Table of calculated change in volume per atom, distance to the site's neighbours and density of states near the Fermi level for point defects in crystals that contain platinum

For 13 point defects in crystals that contain platinum, the change in volume per atom, distance to the site's neighbours and density of states near the Fermi level were calculated with PBE. The calculations were performed with the unnamed plane-wave code, and the results are collected in the table.

| crystal | crystal structure | defect | change in volume (%) | mean distance to neighbours (Å) | DOS within 0.4 eV of the Fermi level (states/eV per atom) |
|---|---|---|---|---|---|
| Ni6Pt2Si7Ge | Pm | 16.7% Al | 5.6 | 2.7098 | 0.4 |
| PtBi2 | Pa-3 | 25% Ag | 2.7 | 2.9335 | 0.5 |
| Cu6PtAs | Fm-3m | Hg-doped, cell of 32 atoms | 1.5 | 2.7065 | 0.4 |
| Pt4Si3Ge | Pm | As-doped, cell of 32 atoms | 1.1 | 2.7107 | 0.3 |
| Ni3Pd2Pt3Si4 | Pm | Ge-doped, cell of 24 atoms | 1.1 | 2.4964 | 0.2 |
| Pt3Te4Se2 | Cm | 8.33% Bi | 1.0 | 2.7998 | 0.3 |
| Fe2Ni2PdPt3 | Cmmm | 16.7% Au | 1.0 | 2.7266 | 1.0 |
| NiPdPt2Si4 | Pm | Cu-doped, cell of 32 atoms | 0.7 | 2.6274 | 0.3 |
| CoPtSi4 | R-3m | Ni-doped, cell of 24 atoms | 0.6 | 2.3819 | 0.2 |
| AlPt | P2_13 | 12.5% Ga | 0.4 | 2.6521 | 0.2 |
| CoPtSi2 | Pmc2_1 | Mn-doped, cell of 32 atoms | 0.3 | 2.5446 | 0.3 |
| PtSi | Pnma | Al-doped, cell of 32 atoms | 0.2 | 2.6618 | 0.3 |
| Co3Ni2Pt3 | R3m | 8.33% Cu | −1.1 | 2.7019 | 1.2 |

- The distance to the site's neighbours is largest for PtBi2 with 25% Ag (2.9335 Å) and smallest for Ni-doped CoPtSi4 (2.3819 Å).
- In general, a higher density of states near the Fermi level is accompanied by a larger distance to the site's neighbours.
- Counter to this tendency, the distance to the site's neighbours of Co3Ni2Pt3 with 8.33% Cu (2.7019 Å) is smaller than that of Pt3Te4Se2 with 8.33% Bi (2.7998 Å), even though the density of states near the Fermi level of Co3Ni2Pt3 with 8.33% Cu is higher (1.2 states/eV per atom vs 0.3 states/eV per atom).
- When the crystals are divided according to whether they contain silicon, the mean distance to the site's neighbours is 2.5904 Å for the 7 that do and 2.7534 Å for those that do not.